**Antimony-doped crystals and their maximum atomic spin moment and maximum gap near the Fermi level**

The table below lists the maximum atomic spin moment and maximum gap near the Fermi level of 12 antimony-doped crystals, all calculated at the HSE06@PBE level with GPAW 26.7.0. All structures had been relaxed beforehand at the PBEsol level.

```
crystal    crystal structure                                                               defect  max. spin moment of an atom (μB)  max. gap near the Fermi level (eV)
SiO2                P4_32_12                                           Sb-doped, cell of 24 atoms                              0.19                               3.252
Zr2SiGeO8              P-4m2                                           Sb-doped, cell of 24 atoms                              0.18                               2.960
Si3N4                   P31c                                           Sb-doped, cell of 28 atoms                              0.20                               2.018
K2PdCl4               P4/mmm                                           Sb-doped, cell of 28 atoms                              0.30                               1.585
Si2SnO6                   C2                                           Sb-doped, cell of 36 atoms                              0.20                               2.322
Li4GeO4                 Cmcm                                           Sb-doped, cell of 36 atoms                              0.16                               2.790
GeO2                P4_12_12                                           Sb-doped, cell of 24 atoms                              0.18                               2.228
MgF2                P4_2/mnm  Sb-doped, −2.4% biaxial strain in the (001) plane, cell of 24 atoms                              0.33                               3.279
Zn2SeS                   R3m                                           Sb-doped, cell of 28 atoms                              0.25                               1.291
Ga2CdS4                  I-4                                           Sb-doped, cell of 35 atoms                              0.23                               1.244
Al2TeSe                    –                                    Sb-doped, sheet, cell of 36 atoms                              0.20                               1.376
GeSe2                   Fdd2                                           Sb-doped, cell of 36 atoms                              0.13                               0.683
```

Within this table, the maximum atomic spin moment and the maximum gap near the Fermi level show no clear relation to one another. The maximum gap near the Fermi level ranges from 0.683 eV for Sb-doped GeSe2 to 3.279 eV for Sb-doped MgF2. The 3 crystals that contain selenium have a mean maximum gap near the Fermi level of 1.117 eV, the remainder one of 2.409 eV.